Crystals that contain cobalt: computed density of states near the Fermi level, volume per atom, net spin moment per atom and formation energy

The table below lists the density of states near the Fermi level, volume per atom, net spin moment per atom and formation energy of 9 crystals that contain cobalt, calculated with PBEsol in VASP 6.6.1.

```
crystal,structure,DOS within 0.2 eV of the Fermi level (states/eV per atom),volume per atom (Å³),net moment per atom (μB),formation energy (eV/atom)
FeCoPt2B2,Fmm2,0.71,10.6,0.583,-0.07
La2CoSiO6,P4/mmm,0.24,10.7,0.155,-2.79
CoNi2Cu2,R-3m,0.97,10.7,0.524,0.01
Fe2Co,Fmmm,0.78,10.9,2.229,0.01
Fe2Co2Ni3Pd,Pmm2,0.75,11.2,1.384,-0.03
V3Fe3Co2,P-4m2,0.87,11.3,1.029,-0.09
InCo4Bi,P-6m2,1.73,14.0,0.607,0.38
CoPtW6,P4/mmm,0.93,14.9,0.000,0.12
SrCo2As2,I4/mmm,0.71,17.5,0.179,-0.65
```

Where a crystal has a higher formation energy than another, its density of states near the Fermi level is in most cases higher as well. Exceptions exist, such as Fe2Co2Ni3Pd compared with V3Fe3Co2. The formation energy of Fe2Co2Ni3Pd (-0.03 eV/atom) is higher than that of V3Fe3Co2 (-0.09 eV/atom), but its density of states near the Fermi level (0.75 states/eV per atom) is lower than 0.87 states/eV per atom. The highest formation energy in the table is found for InCo4Bi (0.38 eV/atom), and the lowest formation energy for La2CoSiO6 (-2.79 eV/atom).